## Crystals of space group Cmcm: lattice parameter c, bulk modulus and volume per atom

The lattice parameter c, bulk modulus and volume per atom in this table came from HSE06 calculations run in the unnamed code, one for each of the 6 crystals of space group Cmcm.

| crystal | c (Å) | bulk modulus (GPa) | volume per atom (Å³) |
|---|---|---|---|
| NiB | 2.97 | 280.85 | 7.83 |
| Al2Ru | 4.14 | 182.71 | 13.65 |
| Ti3Ru | 4.22 | 160.52 | 15.55 |
| ZrSn2 | 4.18 | 92.35 | 22.83 |
| ZrPb2 | 4.36 | 79.78 | 25.07 |
| BaAsF | 4.40 | 46.27 | 24.30 |

On the whole, bulk modulus and volume per atom pulled in opposite directions here. Where the bulk modulus was higher, the volume per atom was mostly smaller. ZrPb2 and BaAsF were among the cases that broke the trend. With 79.78 GPa, ZrPb2 had a bulk modulus that was higher than the 46.27 GPa of BaAsF, and still its volume per atom of 25.07 Å³ was larger than the 24.30 Å³ of BaAsF.